Band gaps across a set of crystals of space group P-4

We calculated the band gaps of 9 crystals of space group P-4 with r2SCAN, running the calculations in VASP. The table gathers the results. The structures used here were relaxed beforehand with PBEsol, another method. Note the difference in origin: the mean atomic mass follows from the formula, not from the calculations.

| crystal | band gap (eV) | mean atomic mass (u) |
|---|---|---|
| Ti3SnTe8 | 0.000 | 106.93 |
| AlGa8InAs10 | 0.926 | 72.44 |
| Ti3SnSe8 | 1.148 | 74.51 |
| Ti3SnS8 | 1.619 | 43.23 |
| AlAgSeS | 2.116 | 61.47 |
| Ti3SnO8 | 4.178 | 32.53 |
| TiSi3O8 | 4.950 | 21.68 |
| Sr3CaHf2Sn2O12 | 4.968 | 54.47 |
| SrCa3Hf2Sn2O12 | 4.996 | 49.71 |

A crystal with a higher mean atomic mass will, more often than not, have a smaller band gap. Not every pair follows this rule. Sr3CaHf2Sn2O12 has a higher mean atomic mass than Ti3SnS8 (54.47 u against 43.23 u), yet its band gap is larger: 4.968 eV against 1.619 eV. Averaged over the 4 crystals that contain oxygen, the band gap is 4.773 eV, compared with 1.162 eV for the remaining crystals.